In this example, PySCF and PBE were used to calculate the minimum direct gap and electron affinity for 7 films that contain indium, and the results are collected in the table below. As a preparation step, all crystal structures were relaxed with LDA.

| crystal | crystal structure | film | minimum direct gap (eV) | electron affinity (eV) |
|---|---|---|---|---|
| In5Sb3P2(110) | – | 11 Å, P at the surface | 0.39 | 4.323 |
| In5Sb3As2(110) | – | 11 Å, As at the surface | 0.54 | 3.953 |
| In5Bi2Sb3(110) | – | 11 Å, Bi at the surface | 0.59 | 3.569 |
| InSb(11-20) | wurtzite | 11.4 Å | 0.94 | 3.686 |
| InAs(110) | zinc blende | 8.5 Å | 0.94 | 3.825 |
| AgInTe2(110) | I-42d | 6.7 Å | 0.98 | 4.398 |
| AlIn2Sb3(11-20) | P3m1 | 4.5 Å | 1.41 | 3.583 |

Looking down the column, AgInTe2(110) has the largest electron affinity in the table (4.398 eV), while In5Bi2Sb3(110) has the smallest (3.569 eV). Comparing electron affinity and minimum direct gap in this table, no clear relation between the two appears. Compare In5Bi2Sb3(110) and AlIn2Sb3(11-20): their electron affinity is nearly the same (3.569 eV and 3.583 eV), but their minimum direct gap differs clearly (0.59 eV and 1.41 eV).